## Calculated distance to the site's neighbours, change in volume per atom and substitution energy of hafnium-doped crystals

The 9 hafnium-doped crystals in the table were treated with rVV10 in the unnamed plane-wave code, and their distance to the site's neighbours, change in volume per atom and substitution energy are given as calculated.

```json
[
  {"crystal": "MoSe2", "crystal structure": "P6_3/mmc", "defect": "Hf-doped, cell of 24 atoms", "mean distance to neighbours (Å)": 2.6455, "change in volume (%)": 1.8, "substitution energy (eV)": -0.53},
  {"crystal": "TiS2", "crystal structure": "CdI2 type", "defect": "Hf-doped, cell of 27 atoms", "mean distance to neighbours (Å)": 2.5341, "change in volume (%)": 2.3, "substitution energy (eV)": -0.59},
  {"crystal": "MoTe2", "crystal structure": "P6_3/mmc", "defect": "Hf-doped, cell of 24 atoms", "mean distance to neighbours (Å)": 2.8766, "change in volume (%)": 1.7, "substitution energy (eV)": -0.62},
  {"crystal": "Ge2BiSbTe5", "crystal structure": "R3m", "defect": "Hf-doped, cell of 36 atoms", "mean distance to neighbours (Å)": 2.9601, "change in volume (%)": -0.5, "substitution energy (eV)": -0.78},
  {"crystal": "Bi3SbTe6", "crystal structure": "R3m", "defect": "Hf-doped, cell of 40 atoms", "mean distance to neighbours (Å)": 2.9625, "change in volume (%)": -0.4, "substitution energy (eV)": -0.80},
  {"crystal": "WSe2", "crystal structure": "P6_3/mmc", "defect": "Hf-doped, cell of 24 atoms", "mean distance to neighbours (Å)": 2.6474, "change in volume (%)": 1.8, "substitution energy (eV)": -0.95},
  {"crystal": "Ge2Sb2Te5", "crystal structure": "P-3m1", "defect": "Hf-doped, cell of 36 atoms", "mean distance to neighbours (Å)": 2.9496, "change in volume (%)": -0.1, "substitution energy (eV)": -1.11},
  {"crystal": "TiNb2PtS8", "crystal structure": "P3m1", "defect": "Hf-doped, cell of 48 atoms", "mean distance to neighbours (Å)": 2.5496, "change in volume (%)": 0.8, "substitution energy (eV)": -1.40},
  {"crystal": "SnS2", "crystal structure": "R-3m", "defect": "Hf-doped, cell of 36 atoms", "mean distance to neighbours (Å)": 2.5980, "change in volume (%)": 0.0, "substitution energy (eV)": -3.03}
]
```

Ordered by change in volume per atom, the crystals fall roughly into the reverse order of distance to the site's neighbours. Compared with Hf-doped TiNb2PtS8, Hf-doped WSe2 has a larger change in volume per atom (1.8 % against 0.8 %) but a larger distance to the site's neighbours (2.6474 Å against 2.5496 Å), contrary to the trend. Hf-doped MoTe2 and Hf-doped SnS2 also break the trend: the change in volume per atom of Hf-doped MoTe2 is larger, at 1.7 % compared with 0.0 %, yet its distance to the site's neighbours is larger, at 2.8766 Å compared with 2.5980 Å.

The defects carry no charge, and their energies assume exchange of atoms with the pure elements.